**Calculated minimum direct gap, density and mean nearest-neighbour distance for crystals of two elements**

Below are minimum direct gap, density and mean nearest-neighbour distance for 9 crystals of two elements. They come from calculations with vdW-DF, carried out in SIESTA. Unlike the other columns, the mean atomic mass is taken from the formula rather than calculated.

```
crystal           mean atomic mass (u)  minimum direct gap (eV)  density (g/cm³)  mean nearest-neighbour distance (Å)
CaF2 (Pnma)                         26                     7.58              3.3                               2.3613
TiO2 (Pbcn)                         27                     2.58              4.1                               1.8860
SiC3 (Imm2)                         16                     1.60              3.1                               1.6523
Al2O3 (R3m)                         20                     4.19              3.6                               1.8959
ZnO (rock salt)                     41                     1.97              6.4                               2.1901
MgSe (rock salt)                    52                     2.43              3.9                               2.8056
MgH2 (Pnma)                          9                     3.71              1.7                               1.9982
BaF2 (fluorite)                     58                     6.64              4.8                               2.7098
CaF2 (Pmc2_1)                       26                     6.56              2.9                               2.2961
```

In most pairs of crystals, the one with the higher mean atomic mass also has the higher density. The tendency does not hold for CaF2 (Pmc2_1) and Al2O3. Although CaF2 (Pmc2_1) has the higher mean atomic mass, 26 u compared with 20 u, its density of 2.9 g/cm³ is lower than the 3.6 g/cm³ of Al2O3. One might expect CaF2 (Pmc2_1) to be denser than Al2O3, given its heavier atoms. It is less dense because its atoms take up more room: 14.845 Å³ per atom versus 9.518 Å³. With density being mean atomic mass over volume per atom, that is the full explanation.